This page collects calculated effective electron mass and band gap for 11 crystals of three elements. The calculations were carried out in GPAW at the GLLB-SC level. All structures had been relaxed beforehand, with PBEsol. Unlike the other columns, the mean atomic mass follows directly from the formula.

| crystal | structure | electron mass (mₑ) | band gap (eV) | mean atomic mass (u) |
|---|---|---|---|---|
| NaCoO2 | R-3m | 1.431 | 2.48 | 28.48 |
| Mg3HgF8 | Pmmm | 0.966 | 5.43 | 35.46 |
| Mg3AsP | P3m1 | 0.350 | 2.38 | 35.76 |
| Zn6SeS5 | P3m1 | 0.193 | 2.92 | 52.63 |
| ZnSnP2 | I-42d | 0.100 | 1.67 | 61.51 |
| Ga5As3P2 | Cm | 0.082 | 1.73 | 63.53 |
| BeHgS2 | R3m | 0.191 | 1.92 | 68.43 |
| Ge3SnSe8 | P-4 | 0.522 | 2.48 | 80.70 |
| ZnCdSe2 | P3m1 | 0.109 | 1.61 | 83.93 |
| Zn5Te4Se | I-4 | 0.104 | 2.07 | 91.63 |
| Bi2SeO2 | I4/mmm | 0.214 | 1.71 | 105.79 |

In general, the effective electron mass is larger where the band gap is larger. An exception is found for Ga5As3P2 and ZnCdSe2: the band gap of Ga5As3P2 is larger (1.73 eV against 1.61 eV), yet its effective electron mass is smaller (0.082 mₑ against 0.109 mₑ). The band gap of Mg3HgF8, 5.43 eV, is the largest value in the table. At the other end, 1.61 eV is obtained for ZnCdSe2.